### Crystals of four elements: calculated net spin moments per atom

We calculated the net spin moments per atom of 9 crystals of four elements with BEEF-vdW, using VASP, and the results are collected in the table. The structures used here were not relaxed with the same method. They had been relaxed earlier with PBEsol. The mean atomic mass is not a calculated result. It follows directly from the formula.

| crystal | structure | net moment per atom (μB) | mean atomic mass (u) |
|---|---|---|---|
| Gd4BiSbS4 | P4/mmm | 2.76 | 108.80 |
| Gd4BiSbC4 | P4/mmm | 2.77 | 100.78 |
| GaFe2AgTe4 | Aem2 | 0.82 | 99.96 |
| GaFe2AgTe4 | Fmm2 | 0.82 | 99.96 |
| GaFe2AgTe4 | P1 | 0.80 | 99.96 |
| CrFeCoGe | F-43m | 0.75 | 59.85 |
| Fe2Co5Ni2Si | P4/mmm | 1.21 | 55.18 |
| CoCu3Pd4O8 | R-3m | 0.12 | 50.20 |
| Ca4CoNiO6 | C2/m | 0.13 | 31.16 |

Of all the crystals listed, Gd4BiSbC4 has the largest net spin moment per atom (2.77 μB) and CoCu3Pd4O8 the smallest (0.12 μB). On the whole, crystals with a larger net spin moment per atom also have a higher mean atomic mass, though the pattern is not without exceptions.

Fe2Co5Ni2Si does not fit this tendency: its net spin moment per atom is larger than that of GaFe2AgTe4 (P1) (1.21 μB against 0.80 μB), yet its mean atomic mass is lower (55.18 u against 99.96 u). Grouping by whether they contain cobalt, we find a mean net spin moment per atom of 0.55 μB for the 4 that do and 1.59 μB for those that do not.

Calculations of this kind do not show whether all of these crystals can be made, and some of them exist only on paper.